**Outward shift of the neighbours, maximum atomic spin moment and maximum shift of a host atom computed for point defects in crystals that contain antimony**

For 6 point defects in crystals that contain antimony, the outward shift of the neighbours, maximum atomic spin moment and maximum shift of a host atom given below were obtained from PBE calculations performed with VASP.

```json
[
  {"crystal": "NaSbO3", "crystal structure": "Fd-3m", "defect": "Sb vacancy, cell of 39 atoms", "mean outward shift of neighbours (Å)": 0.28, "max. spin moment of an atom (μB)": 0.6, "max. shift of a host atom (Å)": 0.522},
  {"crystal": "InBi2SbTe6", "crystal structure": "–", "defect": "Sb-on-Te antisite (next to 1 Bi and 2 In), sheet, cell of 20 atoms", "mean outward shift of neighbours (Å)": 0.07, "max. spin moment of an atom (μB)": 0.1, "max. shift of a host atom (Å)": 0.461},
  {"crystal": "Li2NbSbO6", "crystal structure": "R3", "defect": "Li-on-Nb antisite, cell of 40 atoms", "mean outward shift of neighbours (Å)": 0.11, "max. spin moment of an atom (μB)": 0.5, "max. shift of a host atom (Å)": 0.360},
  {"crystal": "MnPtSb", "crystal structure": "half-Heusler", "defect": "Pt vacancy, cell of 23 atoms", "mean outward shift of neighbours (Å)": -0.11, "max. spin moment of an atom (μB)": 3.9, "max. shift of a host atom (Å)": 0.117},
  {"crystal": "BiSbTe2Se", "crystal structure": "–", "defect": "Sb vacancy, sheet, cell of 34 atoms", "mean outward shift of neighbours (Å)": 0.06, "max. spin moment of an atom (μB)": 0.0, "max. shift of a host atom (Å)": 0.107},
  {"crystal": "MnNiSb", "crystal structure": "half-Heusler", "defect": "Ni vacancy, cell of 23 atoms", "mean outward shift of neighbours (Å)": -0.06, "max. spin moment of an atom (μB)": 3.8, "max. shift of a host atom (Å)": 0.074}
]
```

The outward shift of the neighbours tends to be larger where the maximum shift of a host atom is larger, although the trend is not strict. Not all crystals follow this pattern. The maximum shift of a host atom is larger for the Sb-on-Te antisite in InBi2SbTe6 (0.461 Å) than for the Li-on-Nb antisite in Li2NbSbO6 (0.360 Å), whereas the outward shift of the neighbours of the Sb-on-Te antisite in InBi2SbTe6 (0.07 Å) is smaller than that of the Li-on-Nb antisite in Li2NbSbO6 (0.11 Å). The outward shift of the neighbours is largest for the Sb vacancy in NaSbO3 (0.28 Å) and smallest for the Pt vacancy in MnPtSb (−0.11 Å).